# Crystals of three elements: minimum direct gap and mean nearest-neighbour distance

The table below lists the minimum direct gap and mean nearest-neighbour distance of 12 crystals of three elements, all calculated with MS2 in GPAW 26.7.0.

| crystal | minimum direct gap (eV) | mean nearest-neighbour distance (Å) |
|---|---|---|
| InBO3 (R-3c) | 3.726 | 1.536 |
| SrSnO3 (cubic perovskite) | 2.677 | 2.199 |
| CsAuSe (Cmcm) | 2.221 | 2.846 |
| In2CdS4 (spinel) | 1.858 | 2.563 |
| Al3InAs4 (P-43m) | 1.822 | 2.486 |
| TaFeSb (half-Heusler) | 1.579 | 2.546 |
| HfGeO4 (P-4m2) | 1.322 | 1.947 |
| LiInSi (half-Heusler) | 1.030 | 2.692 |
| GaAlSb2 (P-4m2) | 0.903 | 2.654 |
| HfGaAu (half-Heusler) | 0.879 | 2.682 |
| CsK2Bi (Heusler) | 0.700 | 3.812 |
| Pb3Te2Se (P-3m1) | 0.548 | 3.144 |

No crystal here goes above the mean nearest-neighbour distance of CsK2Bi, which is 3.812 Å, or below that of InBO3, which is 1.536 Å. On the whole, crystals with a larger minimum direct gap have a smaller mean nearest-neighbour distance, though not every pair follows this. Not all crystals follow this pattern. The minimum direct gap is larger for CsAuSe (2.221 eV) than for HfGeO4 (1.322 eV), whereas the mean nearest-neighbour distance of CsAuSe (2.846 Å) is larger than that of HfGeO4 (1.947 Å).